**Table of calculated mean nearest-neighbour distance and elastic constant C44: crystals that contain arsenic**

For 15 crystals that contain arsenic, the mean nearest-neighbour distance and elastic constant C44 were calculated with PET-OMAD-S, using UPET. The results are given in the table below.

| crystal | structure | mean nearest-neighbour distance (Å) | C44 (GPa) |
|---|---|---|---|
| Sr2ScAsO6 | P4/mmm | 2.067 | 67.74 |
| Al2AsN | P-4m2 | 2.089 | 64.98 |
| GaIn2BAs4 | I-4 | 2.283 | 46.79 |
| Al3SbAs2 | I-4m2 | 2.506 | 42.66 |
| Al3Sb2As | I-4m2 | 2.576 | 38.95 |
| In4SbAsP2 | I-42m | 2.608 | 33.24 |
| ZnSiAsP | P3m1 | 2.283 | 32.47 |
| Ga7SbAs6 | R3m | 2.462 | 31.58 |
| Mg12BiAs6P | R-3m | 2.657 | 30.27 |
| AlGaInAs3 | P3m1 | 2.488 | 26.02 |
| Al2InSbAs2 | P3m1 | 2.542 | 24.16 |
| Ge3As4 | Fd-3m | 2.519 | 22.74 |
| Al4In3Sb4As3 | R3m | 2.598 | 21.43 |
| Li6AsP | P4/mmm | 2.684 | 17.86 |
| CuSn4As3 | P-6m2 | 2.701 | 8.52 |

In most cases, a larger mean nearest-neighbour distance goes together with a lower elastic constant C44. Comparing Al3Sb2As with AlGaInAs3 shows an exception. The mean nearest-neighbour distance of Al3Sb2As is larger (2.576 Å against 2.488 Å), while its elastic constant C44 is higher (38.95 GPa against 26.02 GPa). In the comparison of In4SbAsP2 with Ge3As4, the tendency is broken as well. The mean nearest-neighbour distance is 2.608 Å for In4SbAsP2 and 2.519 Å for Ge3As4, so In4SbAsP2 has the larger mean nearest-neighbour distance. The elastic constant C44 of In4SbAsP2 is still higher, with 33.24 GPa against 22.74 GPa. At the upper end of the elastic constant C44 values is Sr2ScAsO6, with 67.74 GPa. At the lower end is CuSn4As3, with 8.52 GPa.